## Table of density and volume per atom for crystals of space group I4/mcm

PET-OMAD-S calculations in UPET gave the density and volume per atom listed here for 9 crystals of space group I4/mcm. Unlike the other columns, the mean atomic mass followed directly from the formula.

```
crystal  density (g/cm³)  mean atomic mass (u)  volume per atom (Å³)
PdPb2             12.559                 173.6                  23.0
In2Ag              8.590                 112.5                  21.7
SrHfO3             7.769                  62.8                  13.4
Cr2B               6.965                  38.3                   9.1
SrSnO3             6.397                  50.9                  13.2
SrZrO3             5.507                  45.4                  13.7
SrTiO3             5.187                  36.7                  11.7
ScInSe2            5.110                  79.4                  25.8
LiInSe2            5.110                  69.9                  22.7
```

In most pairs of crystals, the one with the larger volume per atom also had the higher mean atomic mass. SrZrO3 and SrHfO3 did not fit the tendency. SrZrO3 had the larger volume per atom, 13.7 Å³ against 13.4 Å³, and still the lower mean atomic mass, 45.4 u against 62.8 u. Although PdPb2 and LiInSe2 were close in volume per atom (23.0 Å³, 22.7 Å³), their mean atomic mass was not: 173.6 u for PdPb2, 69.9 u for LiInSe2. The series SrTiO3 11.7 Å³, SrZrO3 13.7 Å³, SrHfO3 13.4 Å³ replaced one element by the next in its group, and the volume per atom changed direction along the way.